Screening point defects in crystals that contain titanium by change in volume per atom, substitution energy and distance to the site's neighbours

This screening covered 9 point defects in crystals that contain titanium. Their change in volume per atom, substitution energy and distance to the site's neighbours were computed with r2SCAN+rVV10 in the unnamed code and are collected in the table.

| crystal | crystal structure | defect | change in volume (%) | substitution energy (eV) | mean distance to neighbours (Å) |
|---|---|---|---|---|---|
| Ti3Au | Pm-3n | Hf-doped, cell of 32 atoms | 1.0 | 0.2 | 2.983 |
| TiAg | P4/nmm | In-doped, cell of 32 atoms | 0.8 | -0.3 | 2.934 |
| Ba3HfTi2O9 | Pmm2 | K-doped, cell of 30 atoms | -0.2 | 4.7 | 2.909 |
| SrTiO3 | I4/mcm | K-doped, cell of 40 atoms | 0.2 | 4.8 | 2.809 |
| TiSe | NiAs type | Hf-doped, cell of 36 atoms | 0.8 | 0.2 | 2.645 |
| TiSe2 | CdI2 type | Mo-doped, cell of 27 atoms | -0.3 | 2.6 | 2.579 |
| TiSn3S8 | R-3m | Sb-doped, cell of 48 atoms | 0.1 | 0.8 | 2.568 |
| PbTiO3 | P4mm | Cr-doped, cell of 40 atoms | -1.2 | 4.2 | 1.901 |
| TiO2 | I4_1/amd | P-doped, cell of 30 atoms | -3.1 | 5.2 | 1.720 |

The highest substitution energy in the table, 5.2 eV, is found for P-doped TiO2. At the other end, In-doped TiAg has the lowest substitution energy, -0.3 eV. There is a general trend for the change in volume per atom to fall as the substitution energy rises, although it does not hold for every crystal. K-doped SrTiO3 goes against the trend when set beside Mo-doped TiSe2. Its substitution energy is higher, 4.8 eV against 2.6 eV, while its change in volume per atom is larger, 0.2 % against -0.3 %. Mean substitution energy: 4.7 eV for the 4 crystals that contain oxygen, 0.7 eV for all others.

All defects considered here are neutral. Their energies refer to exchanging atoms with the pure elements.